For 10 crystals of space group Cm that contain tellurium, VASP 6.6.1 calculations at the PBE level give the volume per atom, density and band gap shown below. Mean atomic mass comes from the formula, not from the calculations.

```
crystal        volume per atom (Å³)  mean atomic mass (u)  density (g/cm³)  band gap (eV)
Zn3BeTe4                      27.68                    89            5.365          1.583
MgCdTe2                       35.36                    98            4.601          1.356
Mg2Cd3Te4Se                   33.97                    98            4.767          1.085
MnZnTe2                       30.27                    94            5.150          0.959
Sc2Ge2Te3S2                   26.51                    76            4.748          0.715
BiSb3Te4S2                    32.24                   115            5.917          0.353
SbAs3Te5Se                    30.05                   106            5.877          0.206
Ge2BiSbTe2Se3                 30.14                   108            5.926          0.000
In6TeC3S2                     23.10                    76            5.492          0.000
Cd5Hg3Te8                     36.51                   137            6.211          0.000
```

The largest volume per atom belongs to Cd5Hg3Te8 (36.51 Å³), the smallest to In6TeC3S2 (23.10 Å³). As volume per atom rises, mean atomic mass mostly rises too. Compare MgCdTe2 with Ge2BiSbTe2Se3. With 35.36 Å³, MgCdTe2 has the larger volume per atom (against 30.14 Å³), yet its mean atomic mass of 98 u is lower than the 108 u of Ge2BiSbTe2Se3. MnZnTe2 likewise runs against the trend. Its volume per atom of 30.27 Å³ is larger than the 30.05 Å³ of SbAs3Te5Se, while its mean atomic mass of 94 u is lower than the 106 u of SbAs3Te5Se. The 3 entries that contain cadmium average 35.28 Å³ in volume per atom, against 28.57 Å³ for all other entries. Band gaps from PBE are usually smaller than measured ones.